9 manganese-doped crystals that contain sulfur, distance to the site's neighbours and substitution energy. All values calculated with PET-OMat-S in UPET 0.3.1.

| crystal | crystal structure | defect | mean distance to neighbours (Å) | substitution energy (eV) |
|---|---|---|---|---|
| NiCuS2 | P3m1 | Mn-doped, cell of 36 atoms | 2.301 | -0.36 |
| CoSbS | Pmn2_1 | Mn-doped, cell of 24 atoms | 2.449 | 0.34 |
| Na3AuS2 | R-3c | Mn-doped, cell of 24 atoms | 2.211 | 1.32 |
| CuInS2 | I-42d | Mn-doped, cell of 32 atoms | 2.405 | 0.09 |
| Cu2ZnSnS4 | I-4 | Mn-doped, cell of 32 atoms | 2.386 | 0.35 |
| Cd4SeS3 | Pmm2 | Mn-doped, cell of 32 atoms | 2.441 | 0.19 |
| ZnCdHgS3 | P3m1 | Mn-doped, +2% biaxial strain in the (0001) plane, cell of 24 atoms | 2.486 | 0.30 |
| V2AuPdS4 | P-3m1 | Mn-doped, cell of 32 atoms | 2.300 | 1.32 |
| MgS | NiAs type | Mn-doped, cell of 36 atoms | 2.611 | 1.84 |

Of the crystals listed, Mn-doped MgS has the largest distance to the site's neighbours and Mn-doped Na3AuS2 the smallest. The data show no clear dependence of substitution energy on distance to the site's neighbours. The distance to the site's neighbours of Mn-doped NiCuS2 (2.301 Å) is close to that of Mn-doped V2AuPdS4 (2.300 Å). Their substitution energies differ clearly: -0.36 eV against 1.32 eV. All defects are neutral, and their energies are for atom exchange with the pure elements.